## Survey of electron affinity, ionisation energy and minimum direct gap across films that contain oxygen

The electron affinity, ionisation energy and minimum direct gap tabulated here were calculated for 12 films that contain oxygen. The calculations used rSCAN and were run in VASP 6.6.1. Each structure had already been relaxed with PBEsol, and these calculations were performed on the resulting geometries.

| crystal | crystal structure | film | electron affinity (eV) | ionisation energy (eV) | minimum direct gap (eV) |
|---|---|---|---|---|---|
| GeO2(100) | rutile | 8.9 Å | 6.1 | 9.0 | 2.81 |
| TaVO5(010) | P2_1/m | 7.4 Å | 5.1 | 7.0 | 2.02 |
| SiO2(0001) | P3_221 | 7.3 Å | 4.7 | 8.9 | 4.21 |
| V2Cd2O7(110) | C2/m | 16.3 Å | 4.6 | 7.5 | 3.01 |
| TiO2(001) | Pnma | 4.5 Å | 4.2 | 6.8 | 2.53 |
| YNbO4(100) | P2_1 | 10.2 Å | 4.1 | 7.2 | 3.06 |
| CsRbCu2O4(010) | Amm2 | 7.6 Å | 3.4 | 4.0 | 0.97 |
| Ba3In2O6(101) | I4/mmm | 12.3 Å | 3.3 | 4.7 | 1.66 |
| Sc2O3(0001) | P-3m1 | 22.2 Å | 3.1 | 7.2 | 4.56 |
| Bi2O3(010) | P2_1/c | 8.1 Å | 2.6 | 5.3 | 2.99 |
| Li2HfO3(010) | C2/c | 4.5 Å | 2.4 | 5.1 | 2.62 |
| HfO2(101) | P4_2/nmc | 11.7 Å | 2.4 | 7.2 | 4.88 |

The ionisation energy and the minimum direct gap broadly rise together: entries whose ionisation energy is higher mostly have a minimum direct gap that is larger too. An exception is GeO2(100) compared with Sc2O3(0001): although the ionisation energy of GeO2(100) is higher (9.0 eV against 7.2 eV), its minimum direct gap is smaller (2.81 eV against 4.56 eV). The minimum direct gap ranges from 0.97 eV for CsRbCu2O4(010) up to 4.88 eV for HfO2(101).